For this report, 16 films with (100) faces were studied. Their work function and surface energy, as calculated with PBEsol in VASP 6.6.1, are shown in the table.

| crystal | crystal structure | film | work function (eV) | surface energy (J/m²) |
|---|---|---|---|---|
| HfTa2O6(100) | I4/mmm | 5.3 Å | 3.0 | 1.741 |
| BaZn2Sn2(100) | P4/nmm | 9.5 Å | 3.6 | 0.676 |
| SrCu2Ge2(100) | I4/mmm | 6.3 Å | 3.9 | 1.152 |
| CeRh2P2(100) | P4/nmm | 4.1 Å | 4.3 | 1.478 |
| Ta5NbC6(100) | C2/m | 4.7 Å | 4.3 | 3.771 |
| Al4RuMo(100) | Cmmm | 9.0 Å | 4.4 | 1.773 |
| Co2Pd(100) | Immm | 6.5 Å | 4.5 | 2.317 |
| TiNiSi2(100) | Pmn2_1 | 5.7 Å | 4.5 | 1.683 |
| ZrNiP2(100) | P4/nmm | 3.6 Å | 4.5 | 1.687 |
| La2CuO4(100) | I4/mmm | 7.9 Å | 4.6 | 1.076 |
| TiMoSi2Ge2(100) | C2 | 4.2 Å | 4.6 | 1.531 |
| NiPtSiGe(100) | Pmn2_1 | 7.1 Å | 4.8 | 1.702 |
| CoNiSi2(100) | P2_1 | 13.2 Å | 5.0 | 2.176 |
| PtSi(100) | Pnma | 8.4 Å | 5.0 | 1.772 |
| Pt4SiGe(100) | C2/m | 13.3 Å | 5.1 | 1.359 |
| CuPd3(100) | I4/mmm | 7.6 Å | 5.1 | 1.893 |

Of the crystals in the table, Ta5NbC6(100) has the highest surface energy, at 3.771 J/m², and BaZn2Sn2(100) has the lowest surface energy, at 0.676 J/m². In this table, there is no clear relation between the work function and the surface energy.